Fermi velocity, lattice parameter a, density and density of states near the Fermi level of crystals with the rock-salt structure: calculated values

Below are calculated values of Fermi velocity, lattice parameter a, density and density of states near the Fermi level for 7 crystals with the rock-salt structure. All calculations used PBE+SOC in SIESTA.

| crystal | mean Fermi velocity (×10⁵ m/s) | a (Å) | density (g/cm³) | DOS within 0.2 eV of the Fermi level (states/eV per atom) |
|---|---|---|---|---|
| ScSb | 6.48 | 5.9037 | 5.4 | 0.183 |
| ZrN | 10.20 | 4.6049 | 7.2 | 0.334 |
| HfN | 10.80 | 4.5449 | 13.6 | 0.301 |
| ScS | 7.20 | 5.2232 | 3.6 | 0.534 |
| HgTe | 6.91 | 6.0482 | 9.9 | 0.546 |
| ScSe | 6.21 | 5.5009 | 4.9 | 0.642 |
| CdTe | 4.72 | 6.0926 | 7.0 | 0.440 |

- HfN has the highest Fermi velocity in the table, 10.80 ×10⁵ m/s, and CdTe the lowest, 4.72 ×10⁵ m/s.
- Sorting by Fermi velocity shows a tendency: a higher Fermi velocity is usually paired with a smaller lattice parameter a.
- One exception is HgTe against ScSe: HgTe has the higher Fermi velocity (6.91 ×10⁵ m/s against 6.21 ×10⁵ m/s), yet its lattice parameter a is larger (6.0482 Å against 5.5009 Å).